Results for crystals of space group P3m1 that contain carbon: formation energy and lattice parameter a

Below are 10 crystals of space group P3m1 that contain carbon with their formation energy and lattice parameter a. All values come from rev-vdW-DF2 calculations run in VASP.

| crystal | formation energy (eV/atom) | a (Å) |
|---|---|---|
| Si7Ge4SnC4 | 0.1689 | 3.060 |
| NbSi3SnC3 | 0.0749 | 3.091 |
| TiSi2SnC2 | 0.0949 | 3.105 |
| Si3GeSn2C4 | 0.1590 | 3.168 |
| Zr2Si3GeC4 | −0.1044 | 3.171 |
| SiGe4C3 | 0.7316 | 3.251 |
| Zr2Mo3Sn2C3 | 0.4521 | 3.351 |
| VSnPbC | 0.3466 | 3.367 |
| PtSnPbC | 0.6058 | 3.654 |
| GeSnPb2C2 | 1.0383 | 3.946 |

Across the table the lattice parameter a ranges from 3.060 Å for Si7Ge4SnC4 to 3.946 Å for GeSnPb2C2. The lattice parameter a and the formation energy tend to rise together: where the lattice parameter a is larger, the formation energy is usually higher. The tendency does not hold for Zr2Si3GeC4 and Si7Ge4SnC4. With a lattice parameter a of 3.171 Å against 3.060 Å, Zr2Si3GeC4 still has a formation energy of −0.1044 eV/atom, which is lower than the 0.1689 eV/atom of Si7Ge4SnC4. Averaged over the 3 crystals that contain lead, the lattice parameter a is 3.656 Å. For the rest it is 3.171 Å.